## Computed maximum zone-centre phonon frequency without LO shift and bulk modulus for crystals that contain arsenic

Listed below are 13 crystals that contain arsenic together with their maximum zone-centre phonon frequency without LO shift and bulk modulus. These values were obtained from PET-OMat-S calculations in UPET.

| crystal | structure | max. phonon at Γ, no LO shift (cm⁻¹) | bulk modulus (GPa) |
|---|---|---|---|
| MgSiAsP | I2_12_12_1 | 445.18 | 63.93 |
| In3SbAsP | Imm2 | 269.03 | 46.20 |
| AlGa5As3P3 | Pmm2 | 385.87 | 68.28 |
| Cs3SbAsCl9 | P3m1 | 307.08 | 9.75 |
| PbAs2O6 | P-31m | 696.55 | 114.28 |
| Ga5As4N | Imm2 | 533.85 | 67.99 |
| Ga2InAs2P | I-4m2 | 320.93 | 59.55 |
| Al6SbAs5 | Cm | 366.93 | 64.68 |
| Al2AsP | P3m1 | 403.92 | 74.09 |
| Ga4SbAs2P | R3m | 336.31 | 55.74 |
| In4SbAsP2 | Amm2 | 280.61 | 47.66 |
| AlGa2As3 | R3 | 342.41 | 61.62 |
| Al2AsP | R-3m | 299.33 | 96.20 |

At 114.28 GPa, the bulk modulus of PbAs2O6 is the highest in this set. That of Cs3SbAsCl9, at 9.75 GPa, is the lowest. In general, crystals with a higher bulk modulus also have a higher maximum zone-centre phonon frequency without LO shift, although the relation is not strict. One exception is Al2AsP (R-3m), compared with MgSiAsP. Although the bulk modulus of Al2AsP (R-3m) is higher (96.20 GPa against 63.93 GPa), its maximum zone-centre phonon frequency without LO shift (299.33 cm⁻¹) is lower than that of MgSiAsP (445.18 cm⁻¹). For the 5 crystals in the table that contain antimony, the mean bulk modulus amounts to 44.81 GPa. The remaining crystals average 75.74 GPa.

It should be kept in mind that these calculations do not show whether every crystal listed can be made. Some are known only on paper.